The table lists densities for 10 crystals of space group Cmc2_1 that contain oxygen, calculated with MACE-MPA-0 in MACE. Mean atomic mass comes from the formula alone, not from the calculations.

| crystal | mean atomic mass (u) | density (g/cm³) |
|---|---|---|
| Sc2ZrO5 | 32.64 | 3.9 |
| LaTaO4 | 63.98 | 7.6 |
| Mg3Hf2O7 | 45.16 | 6.4 |
| TaAlO4 | 45.32 | 6.1 |
| Zr3N2O3 | 43.71 | 4.9 |
| MgHg2O3 | 78.91 | 8.1 |
| GePbO2 | 77.96 | 7.4 |
| Ti3N2O3 | 27.45 | 3.8 |
| Ge2As2O | 62.22 | 4.6 |
| TaTlO4 | 74.89 | 8.6 |

TaTlO4 has the highest density (8.6 g/cm³), Ti3N2O3 the lowest (3.8 g/cm³). Where the mean atomic mass is higher, the density is higher in most cases. Not every pair follows this. For Ge2As2O the mean atomic mass is 62.22 u, for Mg3Hf2O7 it is 45.16 u, yet the density of Ge2As2O, at 4.6 g/cm³, is lower than the 6.4 g/cm³ of Mg3Hf2O7. The lower density of Ge2As2O comes entirely from the room its atoms take up (22.413 Å³ each, against 11.627 Å³ for Mg3Hf2O7). Its atoms are heavier, which works the other way but not by enough. The mean density is 7.4 g/cm³ among the 3 crystals that contain tantalum and 5.6 g/cm³ among the rest.